Films that contain aluminium: minimum direct gap, electron affinity and ionisation energy

Set out below are the minimum direct gap, electron affinity and ionisation energy of 12 films that contain aluminium. Every value was calculated with CP2K, using PBE. Before these calculations, the structures were relaxed using PBEsol.

```
crystal           crystal structure    film  minimum direct gap (eV)  electron affinity (eV)  ionisation energy (eV)
TaAlO4(001)                    C2/m  12.3 Å                      4.1                    2.84                     6.8
GaAl3N4(100)                 Pmn2_1   6.3 Å                      2.6                    3.32                     5.9
GaAlP2(11-20)                   R3m   3.9 Å                      2.2                    3.79                     5.9
CaAlInO4(11-20)                 R3m   5.1 Å                      1.8                    3.28                     5.0
Al2BAs3(11-20)                 P3m1   3.8 Å                      1.5                    3.99                     5.5
AlInS3(11-20)                   R3c  12.6 Å                      1.0                    4.98                     6.0
AlBP2(11-20)                    R3m   8.8 Å                      0.9                    4.64                     5.1
AlGaInAs3(010)                 Imm2   6.2 Å                      0.8                    4.64                     4.9
Al2GaAsP2(010)                 Imm2   5.9 Å                      0.7                    5.03                     5.3
Y3AlN4(11-20)                  R-3m   8.3 Å                      0.5                    2.38                     2.9
AlInCu2O4(11-20)               R-3m   4.6 Å                      0.3                    4.17                     4.5
Al4AsP3(010)                     Cm   5.9 Å                      0.3                    5.15                     5.5
```

The ionisation energy is highest for TaAlO4(001), with 6.8 eV, and lowest for Y3AlN4(11-20), with 2.9 eV. The ionisation energy and the minimum direct gap broadly rise together: where the one is higher, the other is usually larger as well. The tendency does not hold for Al4AsP3(010) and CaAlInO4(11-20). Although the ionisation energy of Al4AsP3(010) is higher (5.5 eV as against 5.0 eV), its minimum direct gap of 0.3 eV is smaller than the 1.8 eV of CaAlInO4(11-20). With ionisation energies of 5.9 eV and 6.0 eV, GaAl3N4(100) and AlInS3(11-20) are hardly distinguishable in this respect, yet the minimum direct gap is 2.6 eV for the one and 1.0 eV for the other.